Fermi velocities across a set of crystals of two elements

Using FLEUR MaX-R8.1 with LDA (VWN), the Fermi velocities were calculated for 12 crystals of two elements. The table below shows what came out. The atomic positions and cell shapes come from an earlier relaxation with PBE. The mean atomic mass is not a result of the calculations. It follows directly from the chemical formula.

```
crystal    structure  mean Fermi velocity (×10⁵ m/s)  mean atomic mass (u)
ZrC        rock salt                           5.533                  51.6
YSi             Cmcm                           4.240                  58.5
LiIn           Fd-3m                           6.417                  60.9
Nb2Cu         P4/mmm                           4.297                  83.1
Fe3Pt     Cu3Au type                           3.040                  90.7
TaC        rock salt                           9.339                  96.5
GeSb     zinc blende                           4.375                  97.2
GeSb       rock salt                          14.009                  97.2
Cu2Ir      CdI2 type                           4.098                 106.4
Pt2Ru           Immm                           3.395                 163.7
Au3Pd     Cu3Au type                           7.881                 174.3
Pt2Ir           Immm                           3.574                 194.1
```

Among these crystals, the Fermi velocity is highest for GeSb (rock salt), where it reaches 14.009 ×10⁵ m/s. It is lowest for Fe3Pt, at 3.040 ×10⁵ m/s. In this table, the mean atomic mass and the Fermi velocity do not seem to be related in any clear way. Taking the mean Fermi velocity over the 3 crystals that contain platinum gives 3.336 ×10⁵ m/s. For the remaining crystals, the mean is 6.688 ×10⁵ m/s. It is instructive to compare TaC with GeSb (rock salt). Their mean atomic mass is almost the same (96.5 u and 97.2 u), yet the Fermi velocity is 9.339 ×10⁵ m/s for TaC and 14.009 ×10⁵ m/s for GeSb (rock salt).